This data set lists the maximum shift of a host atom and density of states near the Fermi level of 11 point defects in crystals that contain niobium. All values were calculated with PBE in VASP 6.6.1.

\begin{tabular}{lrrrr}
\hline
crystal & crystal structure & defect & max. shift of a host atom (Å) & DOS within 0.4 eV of the Fermi level (states/eV per atom) \\
\hline
BaCaNb2O6 & Amm2 & O interstitial, cell of 31 atoms & 0.731 & 0.216 \\
TaNbN2 & P-3m1 & B interstitial, +1.2\% biaxial strain in the (0001) plane, cell of 33 atoms & 1.532 & 0.230 \\
Ba2ZrNbO6 & Fm-3m & Zr-on-Ba antisite, cell of 30 atoms & 0.547 & 0.293 \\
Ti2Ta3NbC6 & Pm & N interstitial, cell of 25 atoms & 0.176 & 0.303 \\
TaNbC2 & R-3m & O interstitial, cell of 33 atoms & 0.364 & 0.320 \\
Nb3CN2 & P-6m2 & N vacancy, cell of 23 atoms & 0.026 & 0.370 \\
ZrNbN2 & P-6m2 & Nb vacancy, cell of 35 atoms & 0.138 & 0.377 \\
YNbSi4 & Amm2 & Nb interstitial, cell of 31 atoms & 0.288 & 0.378 \\
ZrNbF6 & Fm-3m & Zr-on-Nb antisite, cell of 32 atoms & 0.017 & 0.773 \\
NbRu3 & Cu3Au type & Ru-on-Nb antisite, cell of 32 atoms & 0.056 & 1.085 \\
ZrNbFe4 & F-43m & Nb-on-Fe antisite, cell of 24 atoms & 0.077 & 1.174 \\
\hline
\end{tabular}

On the whole, density of states near the Fermi level and maximum shift of a host atom move in opposite directions: where the density of states near the Fermi level is higher, the maximum shift of a host atom tends to be smaller. The trend does not hold for the Nb interstitial in YNbSi4 and the N vacancy in Nb3CN2. Although the Nb interstitial in YNbSi4 has the higher density of states near the Fermi level of the two (0.378 states/eV per atom versus 0.370 states/eV per atom), its maximum shift of a host atom of 0.288 Å is larger than that of the N vacancy in Nb3CN2 (0.026 Å). Across the set, maximum shift of a host atom ranges from 0.017 Å for the Zr-on-Nb antisite in ZrNbF6 to 1.532 Å for the B interstitial in TaNbN2.